The table lists the density of states near the Fermi level and work function of 13 films that contain aluminium. All values were calculated with AM05 in SIESTA. The structures used here come from an earlier relaxation with PBEsol.

| crystal | crystal structure | film | DOS within 0.2 eV of the Fermi level (states/eV per atom) | work function (eV) |
|---|---|---|---|---|
| TiAl(110) | Pmmm | 9.5 Å | 1.135 | 3.912 |
| Al2Co(11-20) | P-3m1 | 6.9 Å | 0.857 | 3.879 |
| VAlFeCo(110) | F-43m | 8.0 Å | 0.817 | 4.463 |
| Al3Fe4(001) | – | 10 Å, Al at the surface | 0.760 | 3.438 |
| AlIn2Fe4(001) | – | 10 Å, In at the surface | 0.753 | 3.691 |
| Zr2AlN(10-10) | P6_3/mmc | 8.4 Å | 0.681 | 3.297 |
| Al4Ni3(001) | C2/m | 9.1 Å | 0.537 | 4.203 |
| AlNi(110) | CsCl type | 8.1 Å | 0.492 | 4.579 |
| YAlSi(100) | Cmcm | 8.0 Å | 0.475 | 3.211 |
| Al2Cu(110) | Pmmm | 8.7 Å | 0.408 | 4.113 |
| MgAl4(001) | C2/m | 12.5 Å | 0.404 | 4.092 |
| AlCu(10-10) | R-3m | 5.6 Å | 0.335 | 4.219 |
| AlWN2(11-20) | P3m1 | 4.5 Å | 0.250 | 3.275 |

Of all crystals in the table, TiAl(110) has the highest density of states near the Fermi level, at 1.135 states/eV per atom. The lowest density of states near the Fermi level belongs to AlWN2(11-20), at 0.250 states/eV per atom. In this table, the density of states near the Fermi level and the work function show no clear relation. If only the 3 crystals that contain iron are counted, the mean density of states near the Fermi level is 0.777 states/eV per atom. The other crystals give a mean of 0.557 states/eV per atom.